Volume per atom and density: crystals of space group P4/mmm

We calculated the volume per atom and density of 9 crystals of space group P4/mmm with PBE, using VASP. The table collects the results. Mean atomic mass comes straight from the formula, not from the calculations.

<table>
<tr><th>crystal</th><th>volume per atom (Å³)</th><th>mean atomic mass (u)</th><th>density (g/cm³)</th></tr>
<tr><td>MnHg</td><td>15.72</td><td>128</td><td>13.5</td></tr>
<tr><td>Ga3W</td><td>19.05</td><td>98</td><td>8.6</td></tr>
<tr><td>SrBr3</td><td>29.55</td><td>82</td><td>4.6</td></tr>
<tr><td>BaSr2S3</td><td>26.26</td><td>68</td><td>4.3</td></tr>
<tr><td>Sr2AlO</td><td>28.06</td><td>55</td><td>3.2</td></tr>
<tr><td>BaLaS</td><td>56.29</td><td>103</td><td>3.0</td></tr>
<tr><td>Rb3N2</td><td>44.98</td><td>57</td><td>2.1</td></tr>
<tr><td>Ca</td><td>42.83</td><td>40</td><td>1.6</td></tr>
<tr><td>LiBe</td><td>11.02</td><td>8</td><td>1.2</td></tr>
</table>

Crystals with a higher density mostly have a higher mean atomic mass too. Compare SrBr3 and BaLaS. The density of SrBr3 is higher, 4.6 g/cm³ against 3.0 g/cm³, but its mean atomic mass is lower: 82 u against 103 u. Why is BaLaS less dense than SrBr3 when its atoms are heavier? Density is mean atomic mass divided by volume per atom, and the volume per atom of BaLaS is 56.29 Å³, against 29.55 Å³ for SrBr3. That larger volume decides it. The density ranges from 1.2 g/cm³ for LiBe up to 13.5 g/cm³ for MnHg.